Results for films that contain arsenic: electron affinity, ionisation energy and minimum direct gap

Here you find 12 films that contain arsenic, each with its electron affinity, ionisation energy and minimum direct gap. These numbers come from r2SCAN calculations run in VASP 6.6.1.

| crystal | crystal structure | film | electron affinity (eV) | ionisation energy (eV) | minimum direct gap (eV) |
|---|---|---|---|---|---|
| Al4Sb2AsP(010) | Cm | 4.1 Å | 3.61 | 5.7 | 2.207 |
| InAs(001) | Pa-3 | 3.8 Å | 3.57 | 5.5 | 2.135 |
| AlGaAsP(010) | Cm | 11.8 Å | 4.19 | 5.6 | 1.888 |
| Al5AsP4(100) | Imm2 | 7.8 Å | 4.20 | 6.0 | 1.809 |
| BAs(110) | zinc blende | 8.5 Å | 4.71 | 5.4 | 1.581 |
| Ga3As2P(100) | I-4m2 | 10.0 Å | 4.18 | 5.3 | 1.569 |
| Ga5As4P(100) | Imm2 | 7.9 Å | 3.93 | 5.3 | 1.353 |
| GaAlAs2(100) | Pmn2_1 | 12.2 Å | 4.11 | 5.4 | 1.317 |
| In5Sb2AsP2(11-20) | R3m | 8.7 Å | 3.90 | 5.1 | 1.175 |
| In3AsPN(010) | Cm | 6.1 Å | 4.29 | 5.2 | 1.132 |
| Ga2AsN(11-20) | P3m1 | 7.1 Å | 4.30 | 5.2 | 0.877 |
| LaAs(001) | rock salt | 6.2 Å | 3.38 | 3.8 | 0.373 |

The electron affinity is largest for BAs(110) (4.71 eV) and smallest for LaAs(001) (3.38 eV). For these crystals, the electron affinity and the ionisation energy appear to be unrelated.